The table gives calculated elastic constant C33, density and elastic constant C12 for 10 crystals of space group P3m1. The calculations were done in UPET at the PET-OMAD-S level.

| crystal | C33 (GPa) | density (g/cm³) | C12 (GPa) |
|---|---|---|---|
| ScAlBN3 | 473 | 3.4 | 471.9 |
| Al5GaAs2N4 | 247 | 4.1 | 93.3 |
| InBiS2 | 9 | 4.3 | 19.9 |
| Al3Ga2BAs6 | 161 | 4.4 | 53.0 |
| Y3Sc2InP6 | 144 | 4.4 | 52.2 |
| ScAl2Ga3N6 | 328 | 4.7 | 121.7 |
| Al2BSb3 | 131 | 4.7 | 34.9 |
| Ga2In4Sb5P | 96 | 5.5 | 32.8 |
| Hg6Te3Se2S | 75 | 7.9 | 39.7 |
| TaVWC3 | 452 | 12.5 | 193.1 |

Comparing the density with the elastic constant C33 does not show a clear pattern for these crystals. Of all the crystals in the table, TaVWC3 has the highest density (12.5 g/cm³) and ScAlBN3 the lowest (3.4 g/cm³).